### The band gap, mean nearest-neighbour distance and density of crystals that contain gallium

Calculations with r2SCAN+rVV10 in the unnamed code give the band gap, mean nearest-neighbour distance and density of the 10 crystals that contain gallium collected in the table.

\begin{tabular}{lrrr}
\hline
crystal & band gap (eV) & mean nearest-neighbour distance (Å) & density (g/cm³) \\
\hline
Ga2TeSe (R3m) & 0.86 & 2.497 & 5.231 \\
GaIn3N4 (P3m1) & 0.26 & 2.069 & 6.769 \\
Ga2TeSe2 (R-3m) & 0.00 & 2.589 & 5.988 \\
V2GaC (R-3m) & 0.00 & 2.180 & 6.451 \\
GaInTe2 (I4/mcm) & 0.00 & 2.830 & 6.138 \\
VGa3O7 (R3m) & 3.71 & 1.791 & 4.771 \\
ScAl3Ga4O12 (P1) & 3.95 & 1.828 & 4.803 \\
GaAlN2 (P3m1) & 3.39 & 1.903 & 4.775 \\
BaSr5GaBiO2 (P4/mmm) & 0.00 & 2.768 & 5.365 \\
Ga4Te3S3 (C2/m) & 0.00 & 2.473 & 5.239 \\
\hline
\end{tabular}

The highest density in the table belongs to GaIn3N4, at 6.769 g/cm³, and the lowest to VGa3O7, at 4.771 g/cm³. As a rule, though not always, the crystals whose band gap is larger are those whose density is lower. Not every pair fits, however. For GaIn3N4 and Ga2TeSe2 the band gap is 0.26 eV and 0.00 eV, and the density is 6.769 g/cm³ and 5.988 g/cm³, so the larger band gap here goes with the higher density.